PBE calculations in VASP 6.6.1 give the mean nearest-neighbour distance and band gap shown below for 12 crystals that contain iodine. Mean atomic masses come directly from the formulas, not from the calculations. PBE usually gives band gaps smaller than measured.

\begin{tabular}{lrrr}
\hline
crystal & mean nearest-neighbour distance (Å) & mean atomic mass (u) & band gap (eV) \\
\hline
Ti2IN (P-6m2) & 2.4001 & 59.2 & 0.00 \\
In3ICl2 (P-6m2) & 3.2798 & 90.4 & 1.18 \\
PrIO (P4/nmm) & 2.7148 & 94.6 & 0.00 \\
Cu5AgI6 (Pm) & 2.6502 & 98.9 & 1.06 \\
CsSrI2Cl (Pm) & 3.1972 & 102.0 & 3.88 \\
RbNiI3 (P6\_3/mmc) & 3.0171 & 105.0 & 0.39 \\
Pd16SbPI2 (I-4) & 2.5056 & 105.5 & 0.00 \\
Cs2LiSbI4Br2 (Pm) & 2.9431 & 106.2 & 0.49 \\
InI (CsCl type) & 3.6704 & 120.9 & 1.03 \\
PdPtAsI (P3m1) & 2.6964 & 125.8 & 0.00 \\
Cs2RbPb3I9 (P-3m1) & 3.4501 & 141.0 & 1.48 \\
AuTe2I (Pmma) & 2.9103 & 144.8 & 0.00 \\
\hline
\end{tabular}

Values of mean nearest-neighbour distance run from 2.4001 Å (Ti2IN) up to 3.6704 Å (InI). Broadly, a crystal with a larger mean nearest-neighbour distance also has a larger band gap. One case against the tendency is RbNiI3 versus Cu5AgI6: mean nearest-neighbour distance 3.0171 Å against 2.6502 Å, but band gap 0.39 eV against 1.06 eV, so the band gap of RbNiI3 is smaller. In a further exception, the mean nearest-neighbour distance of InI is larger than that of CsSrI2Cl, 3.6704 Å against 3.1972 Å, while its band gap is smaller, 1.03 eV against 3.88 eV.